### Films that contain palladium: surface energy and mean nearest-neighbour distance

For 11 films that contain palladium, the surface energy and mean nearest-neighbour distance were calculated with PET-OMAD-S, using UPET. The results are given in the following table.

\begin{tabular}{lrrrr}
\hline
crystal & crystal structure & film & surface energy (J/m²) & mean nearest-neighbour distance (Å) \\
\hline
NiPdSi2(010) & Pmn2\_1 & 16.1 Å & 1.772 & 2.3324 \\
LiPd2Sn(110) & Heusler & 9.0 Å & 0.952 & 2.6290 \\
TiZnPd2(110) & P4/mmm & 9.1 Å & 1.341 & 2.5964 \\
SrGa2CdPd(110) & P4/nmm & 4.4 Å & 0.788 & 2.6684 \\
AuPd(11-20) & R-3m & 7.0 Å & 1.595 & 2.7164 \\
PdS(11-20) & NiAs type & 9.0 Å & 0.594 & 2.4119 \\
HfPd3(0001) & P6\_3/mmc & 7.0 Å & 1.730 & 2.7378 \\
PdS2(100) & Pbca & 8.3 Å & 0.808 & 2.1421 \\
PdIr(10-11) & R-3m & 7.1 Å & 2.126 & 2.6281 \\
Ti2ZnPd(110) & P4/mmm & 6.8 Å & 1.732 & 2.6613 \\
NaScPd2(110) & P4/mmm & 9.1 Å & 0.921 & 2.7420 \\
\hline
\end{tabular}

Of the crystals in the table, NaScPd2(110) had the largest mean nearest-neighbour distance, at 2.7420 Å, and PdS2(100) the smallest, at 2.1421 Å. No clear relation between the mean nearest-neighbour distance and the surface energy was evident in this table.